**Table of densities for crystals of space group R-3m**

Below are the densities of 10 crystals of space group R-3m. These were computed, not measured. We used PBEsol as run in VASP. We did not calculate the mean atomic mass. We read it off the chemical formula.

```
crystal   mean atomic mass (u)  density (g/cm³)
KAsH6                       15              2.2
Sb2Se3                      96              6.1
CoPdO2                      49              8.1
Na                          23              1.1
LaAgS2                      78              5.9
Te                         128              6.8
Ga2SbP3                     59              5.2
La2MgAl3                    64              4.6
Hf2C                       123             12.8
Bi2Te2Se                   150              7.5
```

The density was highest for Hf2C (12.8 g/cm³) and lowest for Na (1.1 g/cm³). A higher mean atomic mass generally went with a higher density. This was a tendency, not a strict rule. An exception appeared with Sb2Se3. Its mean atomic mass of 96 u exceeded the 49 u of CoPdO2. Its density of 6.1 g/cm³ was nonetheless lower than that of CoPdO2, which was 8.1 g/cm³. Sb2Se3 had heavier atoms than CoPdO2 but a lower density. The reason was space. The volume per atom was 26.3 Å³ for Sb2Se3 and 10.1 Å³ for CoPdO2. Dividing mass by this volume put Sb2Se3 behind.